The table lists product of resistivity and mean free path, basal-plane Drude plasma energy and density of states near the Fermi level for 6 crystals that contain yttrium. All values were calculated with PBEsol in VASP 6.6.1.

```
crystal,structure,resistivity × mean free path (×10⁻¹⁶ Ω m²),basal-plane Drude plasma energy (eV),DOS within 0.2 eV of the Fermi level (states/eV per atom)
Y3Mg2In,P-3m1,21.29,2.629,1.0
YTiGe,P4/nmm,18.99,2.824,1.1
Y3Mg2Al,P-3m1,16.74,3.065,1.0
YIr2Si2,I4/mmm,16.07,3.815,0.3
Y3Zn2Au,P4/mmm,15.46,3.651,0.8
YGa2,P6/mmm,14.31,5.163,0.4
```

As a rule, the basal-plane Drude plasma energy is lower in crystals whose density of states near the Fermi level is higher. YTiGe and Y3Mg2In are an example of an exception. Although the density of states near the Fermi level of YTiGe is higher, at 1.1 states/eV per atom against 1.0 states/eV per atom, its basal-plane Drude plasma energy is higher, at 2.824 eV against 2.629 eV. The density of states near the Fermi level ranges from 0.3 states/eV per atom for YIr2Si2 to 1.1 states/eV per atom for YTiGe.